14 crystals of two elements with their minimum optical phonon frequency, Young's modulus and Debye temperature, calculated with MACE-MPA-0 in MACE.

```
crystal              min. optical phonon at Γ (cm⁻¹)  Young's modulus (GPa)  elastic Debye temperature (K)
Hf8O13 (R-3)                                  -91.80                  92.76                            266
Mg2Hf (cubic Laves)                            64.83                  97.05                            304
Cu2Ru (Immm)                                  132.43                 155.69                            344
V5Mo3 (P4/mmm)                                 64.17                 146.17                            358
CoCu3 (Cmcm)                                  109.73                 143.74                            364
Ni3Cu4 (I4/mmm)                                78.00                 164.80                            392
V7Ni (I4/mmm)                                 142.20                 141.33                            397
WMo (Cmme)                                    102.44                 359.80                            404
Fe7Pt (Cmmm)                                  106.23                 209.92                            410
FeCo4 (I4/mmm)                                116.52                 185.44                            426
Co11Pd3 (P3m1)                                 30.56                 229.96                            442
Co3Cu2 (Immm)                                 111.10                 208.32                            445
Al5Co3 (Im-3m)                               -114.64                 180.18                            523
TaB2 (P6/mmm)                                 386.78                 508.93                            666
```

TaB2 has the highest minimum optical phonon frequency (386.78 cm⁻¹), and Al5Co3 has the lowest minimum optical phonon frequency (-114.64 cm⁻¹). In this table, minimum optical phonon frequency does not follow Young's modulus in any clear way.

The phonon frequencies include negative values. These mark imaginary modes, so the structure is not stable in this form.